Below you'll find the minimum direct gaps of 12 crystals of space group R3. Everything was calculated in VASP at the TPSS level. The structures themselves were relaxed beforehand with PBE. Just to be clear, the mean atomic mass comes from the formula, not from the calculations.

```
crystal,mean atomic mass (u),minimum direct gap (eV)
Al3InO6,29,3.7
ScAlGa2O6,31,4.0
Zr3Si3N8,34,2.5
Li2TaVO6,34,2.6
Li2TaNbO6,38,3.6
Li2NbBiO6,41,1.6
HfZn2SiO6,43,3.3
HfZn2GeO6,48,2.9
Li2TaNbS6,48,1.0
LaFe2BiO6,56,0.5
AgSn2SbO6,56,1.7
Li2TaNbSe6,76,0.5
```

Crystals with a higher mean atomic mass mostly have a smaller minimum direct gap. It doesn't hold for HfZn2SiO6 compared with Zr3Si3N8. Its mean atomic mass is higher (43 u against 34 u), yet its minimum direct gap, at 3.3 eV, is larger than that of Zr3Si3N8, at 2.5 eV.

Take the 9 crystals that contain oxygen: mean minimum direct gap 2.7 eV. The others: mean minimum direct gap 1.3 eV. Here's a series where only one element changes down the group: Li2TaNbO6 3.6 eV, Li2TaNbS6 1.0 eV, Li2TaNbSe6 0.5 eV. Minimum direct gap goes down at each step.